We calculated the band gap, volume per atom and density of 12 crystals that contain selenium with rSCAN, using VASP 6.6.1. The results are collected in the table.

| crystal | structure | band gap (eV) | volume per atom (Å³) | density (g/cm³) |
|---|---|---|---|---|
| GeSe2 | Pbcn | 0.000 | 24.61 | 5.19 |
| SnSe2 | Pbcn | 0.000 | 29.81 | 5.14 |
| MgSnSeC | R3m | 0.000 | 21.81 | 4.45 |
| PtBiSe | P2_13 | 0.000 | 22.97 | 11.64 |
| CdHgTeSe | P3m1 | 0.000 | 32.49 | 6.64 |
| Pb5SeS4 | I4/mmm | 0.604 | 26.96 | 7.66 |
| Mg2Ge2SeC2S | Fmm2 | 0.780 | 17.39 | 3.93 |
| Mg2ScSe3F | P-6m2 | 1.827 | 18.33 | 4.52 |
| SrIn2Se4 | Cccm | 2.196 | 29.78 | 5.04 |
| Be4Te3Se | P-43m | 2.325 | 21.21 | 4.87 |
| MgSe | rock salt | 2.397 | 20.34 | 4.22 |
| MgSe | NiAs type | 3.061 | 20.40 | 4.20 |

On the whole, the density tended to be higher where the volume per atom was larger. SnSe2 and PtBiSe went against the tendency. The volume per atom was larger for SnSe2 (29.81 Å³) than for PtBiSe (22.97 Å³), while the density of SnSe2 (5.14 g/cm³) was lower than that of PtBiSe (11.64 g/cm³). Likewise, SrIn2Se4 had a larger volume per atom than GeSe2, 29.78 Å³ as opposed to 24.61 Å³, while the density of SrIn2Se4 was lower than that of GeSe2, 5.04 g/cm³ as opposed to 5.19 g/cm³. Density follows from two numbers: the mean atomic mass in u and the volume per atom in Å³. Their quotient times 1.6605 is the density in g/cm³. At the top of the range for volume per atom was CdHgTeSe with 32.49 Å³. At the bottom was Mg2Ge2SeC2S with 17.39 Å³.